## Calculated maximum shift of a host atom and outward shift of the neighbours of point defects in crystals that contain indium

Listed here are 17 point defects in crystals that contain indium together with their maximum shift of a host atom and outward shift of the neighbours, each value having been calculated at the PBEsol level in the unnamed plane-wave code.

```
crystal        crystal structure                                                       defect  max. shift of a host atom (Å)  mean outward shift of neighbours (Å)
LuInAsCl                       –                   In-on-Lu antisite, sheet, cell of 36 atoms                           0.27                                   0.2
GaIn3P4                       Cm                          In-on-Ga antisite, cell of 32 atoms                           0.15                                   0.1
GaInTe2                        –    In-on-Te antisite (next to 3 Ga), sheet, cell of 36 atoms                           0.19                                   0.1
InFe3O6                       R3                   Fe vacancy (site 2 of 3), cell of 39 atoms                           0.14                                   0.1
In6As5P                       Cm            In-on-As antisite (site 4 of 5), cell of 36 atoms                           0.14                                   0.1
Y3ScAl4In4N12               P3m1                   In vacancy (site 1 of 2), cell of 23 atoms                           0.22                                   0.1
Al2In2PN3                     Cm                           Al-on-P antisite, cell of 32 atoms                           0.24                                   0.1
YSc2In2N5                   C2/m                          In-on-Sc antisite, cell of 30 atoms                           0.07                                   0.1
Sc2InN3                    P-3m1            In-on-Sc antisite (site 3 of 3), cell of 48 atoms                           0.06                                   0.0
Hf2InN                  P6_3/mmc                          Hf-on-In antisite, cell of 32 atoms                           0.04                                   0.0
GaInAs2                     P3m1  Ga-on-As antisite (next to 1 Ga and 3 In), cell of 32 atoms                           0.10                                   0.0
In3Cu8Ag                     R3m                   Cu vacancy (site 2 of 4), cell of 35 atoms                           0.06                                   0.0
In4Te3                      R-3m            In-on-Te antisite (site 2 of 2), cell of 28 atoms                           0.19                                   0.0
AlIn2Cu3O6                  C2/m    O vacancy (next to 2 Al, 1 Cu and 1 In), cell of 35 atoms                           0.68                                  -0.1
In2SbP                     P-4m2                           P-on-Sb antisite, cell of 32 atoms                           0.20                                  -0.2
Ga3In3SbAs5                 P3m1                   As vacancy (site 2 of 5), cell of 47 atoms                           0.64                                  -0.3
GaIn3Sb4                   I-42m                                 Ga vacancy, cell of 39 atoms                           0.41                                  -0.4
```

At the upper end of the range of maximum shifts of a host atom stands the O vacancy in AlIn2Cu3O6 with 0.68 Å, and at the lower end the Hf-on-In antisite in Hf2InN with 0.04 Å. In these data the maximum shift of a host atom shows no consistent dependence on the outward shift of the neighbours. A mean maximum shift of a host atom of 0.42 Å is found for the 3 entries that contain antimony, against 0.18 Å for the rest of the table.